**Maximum gap near the Fermi level and maximum atomic spin moment of point defects in crystals that contain oxygen**

Values of maximum gap near the Fermi level and maximum atomic spin moment for 10 point defects in crystals that contain oxygen are given below. They were computed with VASP using AM05. All structures had been relaxed beforehand using PBEsol.

```
crystal     crystal structure                                                                 defect  max. gap near the Fermi level (eV)  max. spin moment of an atom (μB)
Y2Si2O7                  C2/m                                                               16.7% Al                                 4.9                               0.3
Si2GeO6                    C2                                                               12.5% Al                                 4.6                               0.2
LuScSi2O7                  C2                                           Si vacancy, cell of 32 atoms                                 4.0                               0.8
ThO2                   I4/mmm      Cl-doped, −2% biaxial strain in the (001) plane, cell of 24 atoms                                 4.0                               0.1
ZrHfGeSnO8                I-4                                             Al-doped, cell of 48 atoms                                 3.5                               0.1
Rb2KTaO8                I-42m                                           Rb vacancy, cell of 23 atoms                                 3.3                               0.1
Zr3HfO8                 P-42m                             Zr vacancy (site 1 of 2), cell of 23 atoms                                 3.2                               0.6
ZrHf3O8                  Pmm2                                              N-doped, cell of 24 atoms                                 3.0                               0.4
CsRbO            half-Heusler  Cs vacancy, −0.5% biaxial strain in the (001) plane, cell of 23 atoms                                 1.7                               0.1
Ge2N2O                 Cmc2_1                                              P-doped, cell of 30 atoms                                 1.3                               0.4
```

Maximum gap near the Fermi level: maximum 4.9 eV for Y2Si2O7 with 16.7% Al, minimum 1.3 eV for P-doped Ge2N2O. No clear dependence of maximum gap near the Fermi level on maximum atomic spin moment is apparent in these data. The 3 crystals that contain silicon have a mean maximum gap near the Fermi level of 4.5 eV. For the others, the mean is 2.9 eV.